Table of gap between filled and empty levels, maximum shift of a host atom and outward shift of the neighbours for point defects in crystals that contain tungsten

The table lists the gap between filled and empty levels, maximum shift of a host atom and outward shift of the neighbours of 11 point defects in crystals that contain tungsten. All values were calculated with PBE+D3(BJ) in VASP.

```
crystal     crystal structure                                                    defect  gap between filled and empty levels (eV)  max. shift of a host atom (Å)  mean outward shift of neighbours (Å)
WMoTeS3                  Imm2                        S-on-Te antisite, cell of 24 atoms                                     0.541                          0.058                                -0.054
W3MoSe4S4                  Pm                Se vacancy (site 1 of 4), cell of 23 atoms                                     0.096                          0.083                                -0.049
W3MoSe2S6                P3m1                 W vacancy (site 2 of 3), cell of 35 atoms                                     0.000                          0.126                                -0.034
W2MoSe2S4                  Cm       Se vacancy (next to 1 Mo and 2 W), cell of 26 atoms                                     0.513                          0.101                                -0.030
WMo3Se2S6                  Cm                 S vacancy (site 3 of 6), cell of 23 atoms                                     0.173                          0.035                                -0.025
W2Mo2TeSe7               P3m1          W-on-Mo antisite (site 1 of 2), cell of 36 atoms                                     0.623                          0.004                                 0.002
WSeS                    P-3m1                 W vacancy (next to 6 S), cell of 35 atoms                                     0.000                          0.310                                 0.017
W2Mo2Se7S                P3m1  S-on-W antisite (next to 3 S and 3 Se), cell of 36 atoms                                     0.000                          0.142                                 0.066
W3MoTe4S4                P3m1           S-on-W antisite (site 2 of 3), cell of 36 atoms                                     0.000                          0.238                                 0.080
WMoSe4                  P-3m1                        Se-on-W antisite, cell of 36 atoms                                     0.000                          0.176                                 0.123
W4Se7S                   P3m1          Se-on-W antisite (site 1 of 4), cell of 36 atoms                                     0.000                          0.202                                 0.126
```

In most cases, a larger gap between filled and empty levels comes with a smaller maximum shift of a host atom. An exception is the S-on-Te antisite in WMoTeS3. Its gap between filled and empty levels of 0.541 eV is larger than the 0.173 eV of the S vacancy in WMo3Se2S6. Its maximum shift of a host atom of 0.058 Å is larger than the 0.035 Å of the S vacancy in WMo3Se2S6. Of all crystals here, the W vacancy in WSeS has the largest maximum shift of a host atom, with 0.310 Å. At the other end is the W-on-Mo antisite in W2Mo2TeSe7, with 0.004 Å.